This table covers 6 crystals of space group R-3m. It shows elastic constant C33, formation energy and Young's modulus. Each value is a PBEsol result from Quantum ESPRESSO.

| crystal | C33 (GPa) | formation energy (eV/atom) | Young's modulus (GPa) |
|---|---|---|---|
| CdHgO2 | 275.7 | −0.74 | 36 |
| LiGaO2 | 212.5 | −2.06 | 205 |
| GaAuO2 | 463.5 | −1.22 | 157 |
| K5ICl4 | 24.9 | −1.92 | 24 |
| LiAlO2 | 256.0 | −2.80 | 259 |
| MgBeSe2 | 164.8 | −0.75 | 103 |

As a rule, a higher formation energy goes with a lower Young's modulus. Some crystals may not follow it. One exception is MgBeSe2 compared with K5ICl4. The formation energy of MgBeSe2 is higher (−0.75 eV/atom against −1.92 eV/atom). Its Young's modulus, 103 GPa, is still higher than the 24 GPa of K5ICl4. Formation energy spans from −2.80 eV/atom for LiAlO2 to −0.74 eV/atom for CdHgO2. So CdHgO2 has the highest formation energy and LiAlO2 the lowest formation energy.